**Computed gap between filled and empty levels and defect formation energy of selected point defects in crystals that contain oxygen**

The calculations used PBEsol as implemented in Quantum ESPRESSO 7.5. They were carried out for 12 point defects in crystals that contain oxygen. The table gives the resulting gap between filled and empty levels and defect formation energy.

```
crystal    crystal structure                                             defect  gap between filled and empty levels (eV)  defect formation energy (eV)
Zr2SiGeO8                I-4  Ge-on-Zr antisite (site 2 of 2), cell of 24 atoms                                      1.74                          8.26
MgO                rock salt                   H interstitial, cell of 33 atoms                                      0.93                          3.68
Mn2O3                   Ia-3                  Cu interstitial, cell of 41 atoms                                      0.00                          3.01
Ca6GeSnO2              Fm-3m                  Sn interstitial, cell of 31 atoms                                      0.00                          2.26
Bi2SeO2               I4/mmm                       Se vacancy, cell of 24 atoms                                      0.00                          2.62
Na2AlGaO4               C2/m                Ga-on-Al antisite, cell of 32 atoms                                      3.73                          2.82
CrGaO3                   R32                Ga-on-Cr antisite, cell of 40 atoms                                      1.59                          0.09
MnCr2O4               spinel                       Cr vacancy, cell of 27 atoms                                      0.00                          2.58
ZrHf2TiO8                 Pm                  Ti interstitial, cell of 25 atoms                                      0.29                          2.48
Si2SnO6                   C2                       Sn vacancy, cell of 35 atoms                                      0.32                         12.09
MgSiO3                  C2/m                Mg-on-Si antisite, cell of 30 atoms                                      0.00                          4.22
GaInO3                   R-3                In-on-Ga antisite, cell of 40 atoms                                      1.69                          0.90
```

- The highest defect formation energy in the table belongs to the Sn vacancy in Si2SnO6, with 12.09 eV. The lowest belongs to the Ga-on-Cr antisite in CrGaO3, with 0.09 eV.
- Sorting the crystals by gap between filled and empty levels does not put them in any clear order of defect formation energy.
- The mean defect formation energy is 8.19 eV for the 3 crystals that contain silicon. For the rest it is 2.27 eV.

Each defect is neutral. Its energy counts exchanged atoms against the pure elements.